For 11 films with (11-20) faces we computed the surface energy and work function with PBEsol in VASP, and the results are collected in the table.

| crystal | crystal structure | film | surface energy (J/m²) | work function (eV) |
|---|---|---|---|---|
| Nb3VN4(11-20) | P-6m2 | 4.4 Å | 2.77 | 4.0 |
| Tl(11-20) | hcp | 6.9 Å | 0.40 | 3.8 |
| Nb2CN(11-20) | P-6m2 | 7.4 Å | 3.01 | 4.0 |
| CdCuS2(11-20) | P3m1 | 5.7 Å | 0.44 | 5.6 |
| NiAuPdSn(11-20) | P3m1 | 6.0 Å | 1.13 | 4.6 |
| NbAlMo(11-20) | P3m1 | 6.8 Å | 2.36 | 4.5 |
| GaInN2(11-20) | R-3m | 9.4 Å | 1.51 | 4.7 |
| NiCu(11-20) | R-3m | 8.7 Å | 2.38 | 4.6 |
| CoRh(11-20) | R-3m | 5.2 Å | 2.67 | 4.6 |
| NaRhO2(11-20) | R-3m | 7.8 Å | 1.92 | 3.6 |
| SiC(11-20) | NiAs type | 8.6 Å | 2.88 | 5.4 |

The surface energy does not follow the work function in any clear way across these crystals. CdCuS2(11-20) has the largest work function in the table, at 5.6 eV, and NaRhO2(11-20) has the smallest work function, at 3.6 eV.